For 19 films with (010) faces, we calculated the surface energy and ionisation energy with PBE, using the unnamed plane-wave code, and collect the results here.

```
crystal,crystal structure,film,surface energy (J/m²),ionisation energy (eV)
GeSnO4(010),Cmmm,6.6 Å,0.78,7.66
MgGeP2(010),Pna2_1,8.2 Å,0.58,5.51
AlGaIn2P4(010),Cm,10.1 Å,0.67,5.37
TaVO5(010),P2_1/m,5.6 Å,0.43,6.91
Ge2Sn2C(010),Cm,3.9 Å,0.36,4.50
YGaIn2N4(010),Cm,8.9 Å,1.06,4.41
Ta2O5(010),Pmmn,19.7 Å,0.61,5.61
Al2Ga2AsN3(010),Cm,8.4 Å,0.44,4.86
Li2PdO2(010),Immm,5.7 Å,0.62,4.20
Mg2ZnHgO4(010),Amm2,12.0 Å,0.68,5.53
Cd5Se2S3(010),Cm,8.5 Å,0.30,5.89
Ag4GeCS6(010),Cm,17.7 Å,0.06,5.53
Al2Ga2InAs2P3(010),Cm,6.0 Å,0.72,5.34
ScTaO4(010),C2/c,10.8 Å,0.86,6.53
MgCd3O4(010),Cm,8.9 Å,0.78,5.76
SiO2(010),Pna2_1,7.1 Å,1.87,8.04
TaNbO5(010),P2_1/m,7.7 Å,0.59,6.51
BiSeCl(010),Pnma,8.3 Å,0.25,5.91
Ga2SiGeO7(010),Cm,4.1 Å,1.72,6.13
```

- For these crystals, knowing the surface energy says little about the ionisation energy.
- Averaged over the 10 entries that contain oxygen, the surface energy is 0.89 J/m². For the rest it is 0.49 J/m².
- In this set, the surface energy is highest for SiO2(010) (1.87 J/m²) and lowest for Ag4GeCS6(010) (0.06 J/m²).